I used CP2K with rev-vdW-DF2 to calculate the elastic constant C44, mean nearest-neighbour distance and Debye temperature of 6 crystals of the CsCl type. The table collects the results.

\begin{tabular}{lrrr}
\hline
crystal & C44 (GPa) & mean nearest-neighbour distance (Å) & elastic Debye temperature (K) \\
\hline
OsSi & 91.0 & 2.5596 & 430 \\
ScZn & 66.8 & 2.8862 & 372 \\
HfOs & 113.1 & 2.7997 & 339 \\
YZn & 43.6 & 3.0824 & 286 \\
ScCd & 59.0 & 3.0484 & 278 \\
LaZn & 33.6 & 3.2571 & 224 \\
\hline
\end{tabular}

Crystals with a larger mean nearest-neighbour distance mostly have a lower elastic constant C44. I note HfOs and OsSi as one departure from the rule. The mean nearest-neighbour distance of HfOs (2.7997 Å) is larger than that of OsSi (2.5596 Å), and still its elastic constant C44, 113.1 GPa, is higher than 91.0 GPa. One element changes down its group in ScZn 2.8862 Å, YZn 3.0824 Å, LaZn 3.2571 Å, and each time the mean nearest-neighbour distance goes up. The mean nearest-neighbour distance of LaZn, 3.2571 Å, is the largest in the table, and that of OsSi, 2.5596 Å, is the smallest.